Ran 11 crystals that contain platinum in UPET with PET-OMAD-S. The table lists the resulting shear modulus and formation energy. Not computed: mean atomic mass. It is fixed by the formula.

```
crystal	structure	shear modulus (GPa)	formation energy (eV/atom)	mean atomic mass (u)
Nb6AuPt	Pm-3	67.1	-0.29	118.7
Pd3Pt5Si8	Pm	63.5	-0.70	95.0
Ta3Nb3GaPt	R3	74.2	-0.32	135.8
AgPtMo2	Pmm2	99.7	0.11	123.7
LaYPt4Si4	Cmmm	31.3	-1.07	112.0
PdPtSiGe	Cc	53.7	-0.61	100.6
BaGa3Pt	I4mm	26.6	-0.65	108.3
Pt6Si2Ge	P-6	45.6	-0.58	144.4
GaPt6Sb	P4/mmm	54.4	-0.33	170.2
Ta2PtW	P4/mmm	75.3	-0.28	185.2
Pt2Sb3	P6_3/mmc	21.8	-0.33	151.1
```

Largest value of formation energy is for AgPtMo2 (0.11 eV/atom). Smallest is for LaYPt4Si4 (-1.07 eV/atom). Most crystals here follow one pattern. The higher the formation energy, the higher the shear modulus. A few break it. Compare Pt2Sb3 and Pd3Pt5Si8. Pt2Sb3 has the higher formation energy, -0.33 eV/atom against -0.70 eV/atom. But its shear modulus is lower, 21.8 GPa against 63.5 GPa. Of these crystals, 4 contain silicon. Their formation energies average -0.74 eV/atom, against -0.30 eV/atom for the others.